I calculated the densities of states near the Fermi level of 13 crystals that contain zinc with rSCAN. The program used was VASP. The results are collected in the table. The atomic positions and cells were relaxed with PBE beforehand. The mean atomic mass depends only on the chemical formula. It is therefore not a calculated property.

| crystal | mean atomic mass (u) | DOS within 0.2 eV of the Fermi level (states/eV per atom) |
|---|---|---|
| ZnCuSe2 (Pmc2_1) | 71.7 | 0.64 |
| Zn2AgAuPd2 (P-6m2) | 108.1 | 0.27 |
| ZnAgSi (P-6m2) | 67.1 | 0.19 |
| ZnAl2GeC (P3m1) | 40.8 | 0.39 |
| ZnPbTe2 (R-3m) | 131.9 | 0.11 |
| Zn3Ni3Pb2 (Pmm2) | 98.3 | 0.55 |
| Zn3Ge2 (P4/mbm) | 68.3 | 0.36 |
| Zn3In2Ni3 (Pmm2) | 75.2 | 0.50 |
| ZnCuS2 (Pmc2_1) | 48.3 | 0.66 |
| MnZnNiSn (P4mm) | 74.4 | 0.46 |
| ZnCuO2 (Pmc2_1) | 40.2 | 0.53 |
| ZnGeSeS (Pmm2) | 62.3 | 0.05 |
| ZnNiRuSn (P4mm) | 86.0 | 0.36 |

- Among these crystals, the density of states near the Fermi level is highest for ZnCuS2, with 0.66 states/eV per atom. It is lowest for ZnGeSeS, with 0.05 states/eV per atom.
- There is no obvious pattern linking the mean atomic mass to the density of states near the Fermi level in these data.
- One element changes down its group in the series ZnCuO2 0.53 states/eV per atom, ZnCuS2 0.66 states/eV per atom, ZnCuSe2 0.64 states/eV per atom. The density of states near the Fermi level neither increases nor decreases all the way.
- I split the table into two groups. The 3 crystals that contain copper have a mean density of states near the Fermi level of 0.61 states/eV per atom. For the rest, the mean is 0.32 states/eV per atom.